Calculated elastic constant C13, maximum zone-centre phonon frequency without LO shift, elastic constant C33 and density for crystals of two elements

The values of elastic constant C13, maximum zone-centre phonon frequency without LO shift, elastic constant C33 and density below were calculated, not measured. They cover 11 crystals of two elements and were obtained with MACE-MPA-0 in MACE.

```
crystal	structure	C13 (GPa)	max. phonon at Γ, no LO shift (cm⁻¹)	C33 (GPa)	density (g/cm³)
In5Ag	P4/mmm	32.77	105.8	41.70	7.470
Al4Rh	R-3m	63.34	282.2	163.34	4.525
NiAg	R-3m	69.52	211.4	201.62	9.518
MoSn2	P6_422	74.13	154.4	234.67	9.393
Cu2Si	P-62m	80.49	321.8	177.54	6.967
NbCu	NiAs type	106.53	297.7	145.40	7.709
Fe2Ni3	R-3m	108.07	269.1	349.17	8.431
Fe2Pd	I4/mmm	132.42	218.6	183.21	8.986
TaNb2	I4/mmm	136.32	179.8	236.72	11.095
Ta3Cr5	P4/mmm	155.67	262.3	365.32	11.707
FeCo4	I4/mmm	158.21	221.7	236.57	8.635
```

Sorting by the elastic constant C33 roughly sorts the crystals by the elastic constant C13 as well, in the same direction. The tendency does not hold for NiAg and NbCu. NiAg has a higher elastic constant C33 (201.62 GPa vs. 145.40 GPa). Its elastic constant C13 is nonetheless lower (69.52 GPa vs. 106.53 GPa). For the 3 crystals that contain iron, the mean elastic constant C13 is 132.90 GPa. For the rest it is 89.85 GPa.